Calculations with PBEsol in GPAW gave the band gap, electron affinity and ionisation energy of 13 films that contain potassium. The table below shows the results.

```
crystal          crystal structure                     film  band gap (eV)  electron affinity (eV)  ionisation energy (eV)
RbK2Cl3(010)                  Immm                    6.4 Å            4.9                   1.225                     6.1
K3Na2Cl5(100)                 Immm                    8.3 Å            4.3                   1.593                     5.9
RbKCl2(11-20)                 R-3m                    9.0 Å            4.4                   1.392                     5.8
KInS2(110)                   I-42d                    7.6 Å            2.1                   2.921                     5.0
KMg3In2Bi3(100)                  –   7 Å, In at the surface            0.2                   4.374                     4.5
KZnP(11-20)                      –    8 Å, K at the surface            1.4                   2.420                     3.8
KBrF6(11-20)                   R-3                    3.8 Å            3.8                   4.556                     8.4
K4ZnAs2(11-20)                R-3m                    5.7 Å            0.6                   1.563                     2.1
K4ZnP2(11-20)                 R-3m                    8.4 Å            0.4                   2.463                     2.8
KTlO(010)                     C2/m                    5.4 Å            0.8                   2.485                     3.3
K4SeC4S3N4(010)                  –  13 Å, Se at the surface            3.9                   1.951                     5.9
K4ZnAsP(11-20)                 R3m                   14.1 Å            0.5                   2.390                     2.9
K3S2Cl3O7(010)                   –    8 Å, S at the surface            3.4                   2.773                     6.2
```

Among these crystals, the ionisation energy is highest for KBrF6(11-20) and lowest for K4ZnAs2(11-20). The values are 8.4 eV and 2.1 eV. Crystals with a higher ionisation energy mostly have a larger band gap as well. K3S2Cl3O7(010) goes against this tendency when set beside RbKCl2(11-20). Its ionisation energy is higher (6.2 eV against 5.8 eV). Its band gap is smaller (3.4 eV against 4.4 eV).